I ran PET-OMat-S calculations in UPET on 9 crystals that contain antimony, and the table below collects their elastic constant C44, volume per atom, bulk modulus and Young's modulus.

| crystal | structure | C44 (GPa) | volume per atom (Å³) | bulk modulus (GPa) | Young's modulus (GPa) |
|---|---|---|---|---|---|
| GaB2SbAs2 | I-4m2 | 74 | 18.56 | 88 | 150.2 |
| AlGa3SbAs3 | P3m1 | 27 | 25.43 | 53 | 79.6 |
| AlBSbN | R3m | 37 | 14.89 | 105 | 153.5 |
| Ca2SnPb3Sb2 | P-4m2 | 16 | 29.35 | 38 | 30.2 |
| In5Sb4As | R3m | 15 | 35.15 | 40 | 45.5 |
| Pt7Sb | Fm-3m | 44 | 16.24 | 203 | 90.0 |
| In5Bi2Sb3 | R3m | 11 | 38.04 | 34 | 35.5 |
| InSbAsN | P3m1 | 19 | 23.37 | 60 | 32.4 |
| MnAlSbS | R3m | 16 | 25.85 | 48 | 54.4 |

- For Young's modulus, the range runs from 30.2 GPa for Ca2SnPb3Sb2 up to 153.5 GPa for AlBSbN.
- Crystals with a higher bulk modulus mostly have a higher Young's modulus as well, though not in every case.
- InSbAsN and In5Sb4As do not fit the tendency. With 60 GPa against 40 GPa, InSbAsN has the higher bulk modulus, while its Young's modulus of 32.4 GPa is lower than the 45.5 GPa of In5Sb4As.
- The crystals that contain indium, 3 in number, average 37.8 GPa in Young's modulus, while the rest average 93.0 GPa.